Calculated work function, density of states near the Fermi level and mean nearest-neighbour distance for films that contain ruthenium

This table reports calculated work function, density of states near the Fermi level and mean nearest-neighbour distance for 14 films that contain ruthenium. The calculations used PBE in VASP.

\begin{tabular}{lrrrrr}
\hline
crystal & crystal structure & film & work function (eV) & DOS within 0.2 eV of the Fermi level (states/eV per atom) & mean nearest-neighbour distance (Å) \\
\hline
Ru2N(11-20) & R-3m & 6.9 Å & 5.56 & 1.10 & 1.88 \\
MgRuN2(11-20) & R3m & 4.9 Å & 4.02 & 0.79 & 1.90 \\
CoNiRuSi6(100) & Imm2 & 3.8 Å & 4.69 & 0.50 & 2.32 \\
RuMoP(10-10) & P-62m & 15.7 Å & 4.08 & 0.92 & 2.35 \\
Fe2NiRu(110) & P4/mmm & 8.4 Å & 4.74 & 1.45 & 2.46 \\
NiRu(101) & – & 8 Å, Ni at the surface & 5.12 & 1.49 & 2.50 \\
TiRu(110) & CsCl type & 4.4 Å & 4.38 & 0.78 & 2.53 \\
Cu2Ru(001) & I4/mmm & 11.6 Å & 4.70 & 0.95 & 2.56 \\
RhRu3(010) & Pmmn & 6.5 Å & 5.09 & 1.41 & 2.60 \\
ScTiRu2(110) & – & 9 Å, Ti at the surface & 4.38 & 0.86 & 2.61 \\
IrRu(001) & Pmmn & 9.5 Å & 4.83 & 1.43 & 2.63 \\
PdRu(0001) & – & 9 Å, Pd at the surface & 5.06 & 1.09 & 2.64 \\
TaNb3Ru4(010) & Cmmm & 12.0 Å & 4.38 & 0.90 & 2.64 \\
ScRu(110) & – & 9 Å, Sc at the surface & 3.98 & 0.92 & 2.72 \\
\hline
\end{tabular}

- Across the table, density of states near the Fermi level and work function tend to increase together: crystals with a higher density of states near the Fermi level mostly have a larger work function.
- ScRu(110) and CoNiRuSi6(100) depart from this tendency. ScRu(110) has the higher density of states near the Fermi level (0.92 states/eV per atom against 0.50 states/eV per atom), yet its work function (3.98 eV) is smaller than that of CoNiRuSi6(100) (4.69 eV).
- The work function of Ru2N(11-20), 5.56 eV, is the largest work function in the set. At the other end lies ScRu(110), with 3.98 eV.